# Status of the effective electron mass and band gap calculations for crystals that contain arsenic

I have now computed effective electron mass and band gap for 15 crystals that contain arsenic with LDA, running CP2K 2026.2, and the results are collected in the following table. The crystal structures used here had already been relaxed with r2SCAN before I ran these calculations. Mean atomic masses follow from the formulas alone. They are not output of the calculations.

| crystal | structure | electron mass (mₑ) | band gap (eV) | mean atomic mass (u) |
|---|---|---|---|---|
| AgHgAsS3 | Cc | 0.79 | 1.1 | 80 |
| Al2Ga2SbAs3 | Pmm2 | 0.13 | 0.4 | 67 |
| Ga7As5P2 | R3m | 0.04 | 0.5 | 66 |
| Al8Sb6AsP | Amm2 | 0.16 | 0.7 | 66 |
| Ga5As3P2 | Imm2 | 0.05 | 0.7 | 64 |
| Al7Sb3As4 | R3m | 0.10 | 0.5 | 61 |
| CsHgAs3O6 | R3 | 1.00 | 1.4 | 59 |
| Al6Sb3As2P | Cm | 0.12 | 0.6 | 59 |
| Al2Ga4As3P3 | P3m1 | 0.10 | 0.7 | 54 |
| CsCdAs3O6 | R3 | 0.95 | 2.4 | 51 |
| CsZnAs3O6 | R3 | 0.95 | 2.8 | 47 |
| Al5As4P | R3m | 0.37 | 1.4 | 47 |
| CsRbAl2As2O7 | Imm2 | 1.15 | 3.6 | 41 |
| Rb2Al2As2O7 | Imm2 | 1.02 | 3.5 | 37 |
| Mg2As2O7 | C2/m | 0.39 | 3.3 | 28 |

I find the largest effective electron mass for CsRbAl2As2O7, at 1.15 mₑ, and the smallest effective electron mass for Ga7As5P2, at 0.04 mₑ. On the whole, a larger band gap is mostly found in the crystals whose effective electron mass is larger.

The trend does not hold for Al2Ga2SbAs3 and Ga5As3P2. Although the effective electron mass of Al2Ga2SbAs3 is larger (0.13 mₑ compared with 0.05 mₑ), its band gap of 0.4 eV is smaller than the 0.7 eV of Ga5As3P2. For the 4 entries that contain caesium, I get a mean effective electron mass of 1.01 mₑ. The other crystals give a mean of 0.30 mₑ.